Screening results: minimum direct gaps for crystals that contain sodium

Using VASP with r2SCAN+rVV10, we computed the minimum direct gaps for a set of 8 crystals that contain sodium, listed in the table that follows. All calculations start from structures relaxed earlier with PBE+D3(BJ). One column, the mean atomic mass, is simply worked out from the formula rather than calculated.

| crystal | structure | mean atomic mass (u) | minimum direct gap (eV) |
|---|---|---|---|
| Na2CuBr2Cl | P3m1 | 51 | 2.054 |
| NaS2 | I-42d | 29 | 2.299 |
| RbNaCl2O8 | R3m | 26 | 5.060 |
| NaGeI3 | P2_1/m | 95 | 2.087 |
| NaAuICl | Pmm2 | 96 | 1.565 |
| NaBH4O4 | P2_1/c | 10 | 5.608 |
| Na4SrSe2F2 | P4/mmm | 42 | 1.670 |
| RbNaI2O8 | R3m | 41 | 2.979 |

Sorting the table by mean atomic mass shows that the minimum direct gap mostly goes the other way, so a higher mean atomic mass tends to go with a smaller minimum direct gap. An exception to this trend shows up with NaGeI3 and Na4SrSe2F2. Although NaGeI3 has the higher mean atomic mass of the two (95 u against 42 u), its minimum direct gap is larger, at 2.087 eV against 1.670 eV. Among these crystals, NaBH4O4 has the largest minimum direct gap, at 5.608 eV, while NaAuICl has the smallest minimum direct gap, at 1.565 eV.